### Density and net spin moment per atom of crystals that contain lanthanum

The table below lists the density and net spin moment per atom of 11 crystals that contain lanthanum, calculated with PBEsol in VASP.

```
crystal    structure  density (g/cm³)  net moment per atom (μB)
LaNiO3          R-3c            7.450                      0.05
La2VCuO6      P4/mmm            7.032                      0.08
LaTiAl2O6      P-3m1            4.858                      0.10
La2ScRuO6       I4/m            6.933                      0.10
La2VCoSe6     P4/mmm            6.638                      0.17
LaDyAl2O6        R32            7.157                      0.50
LaEuP2O8       I-4m2            5.069                      0.50
LaFe2SbO6        R32            7.044                      0.60
LaEuTi2O6     P4/mmm            6.778                      0.68
LaGdSi4        I-4m2            5.658                      1.14
LaEuO3          P3m1            7.491                      1.20
```

Sorting the entries by density did not bring any order into the net spin moment per atom. Of the entries, 3 contain europium. Their mean net spin moment per atom was 0.79 μB, against 0.34 μB for the others. The largest net spin moment per atom in the table belonged to LaEuO3, at 1.20 μB, and the smallest to LaNiO3, at 0.05 μB. The density of LaNiO3 (7.450 g/cm³) was close to that of LaEuO3 (7.491 g/cm³), while the net spin moment per atom differed markedly, at 0.05 μB and 1.20 μB.